The table lists the degrees of spin polarisation near the Fermi level of 7 crystals of space group P2/m, calculated with LDA in VASP. The structures used here are those obtained by relaxation with PBE+D3(BJ). The column of mean atomic mass derives from composition alone.

\begin{tabular}{lrr}
\hline
crystal & degree of spin polarisation (\%) & mean atomic mass (u) \\
\hline
VPtSe4 & 59.5 & 93.65 \\
VPtTe4 & 44.9 & 126.07 \\
VPtSe2S2 & 63.6 & 78.01 \\
VBiTe4 & 34.9 & 128.39 \\
VAlTe4 & 12.0 & 98.05 \\
CoNiO4 & 56.1 & 30.27 \\
HfVSe4 & 50.2 & 90.89 \\
\hline
\end{tabular}

The degree of spin polarisation near the Fermi level ranges from 12.0 % for VAlTe4 to 63.6 % for VPtSe2S2. A higher mean atomic mass generally goes with a lower degree of spin polarisation near the Fermi level. VPtSe4 and CoNiO4 depart from this. VPtSe4 has the higher mean atomic mass (93.65 u against 30.27 u), yet its degree of spin polarisation near the Fermi level is higher (59.5 % against 56.1 %). For the 3 entries that contain tellurium, the mean degree of spin polarisation near the Fermi level comes to 30.6 %. For the rest it is 57.4 %.